# Results for crystals that contain aluminium: density, volume per atom and band gap

Using the unnamed code at the r2SCAN level, I obtained the density, volume per atom and band gap of 7 crystals that contain aluminium, as listed below. I obtained the mean atomic mass from the formula of each crystal, not from the calculations.

| crystal | density (g/cm³) | volume per atom (Å³) | band gap (eV) | mean atomic mass (u) |
|---|---|---|---|---|
| Zr2NbAl3N6 (P3m1) | 6.06 | 10.054 | 0.00 | 36.7 |
| MnAl (CsCl type) | 4.91 | 13.853 | 0.00 | 41.0 |
| Zr3Al4C6 (R-3m) | 4.76 | 12.184 | 0.00 | 34.9 |
| Al6CoNiRu (P3m1) | 4.56 | 15.405 | 0.00 | 42.3 |
| TiAl5Rh (P4/mmm) | 4.24 | 15.970 | 0.00 | 40.8 |
| Sc3AlN4 (Pmmm) | 4.24 | 10.675 | 0.70 | 27.2 |
| Sc2AlCu (P4/mmm) | 4.08 | 18.374 | 0.00 | 45.1 |

In most cases, the crystal with the larger volume per atom also has the higher mean atomic mass. The tendency does not hold for Zr3Al4C6 and Zr2NbAl3N6: although the volume per atom of Zr3Al4C6 (12.184 Å³) is larger than that of Zr2NbAl3N6 (10.054 Å³), the mean atomic mass of Zr3Al4C6 (34.9 u) is lower than that of Zr2NbAl3N6 (36.7 u). The volume per atom is largest for Sc2AlCu, with 18.374 Å³, and smallest for Zr2NbAl3N6, with 10.054 Å³.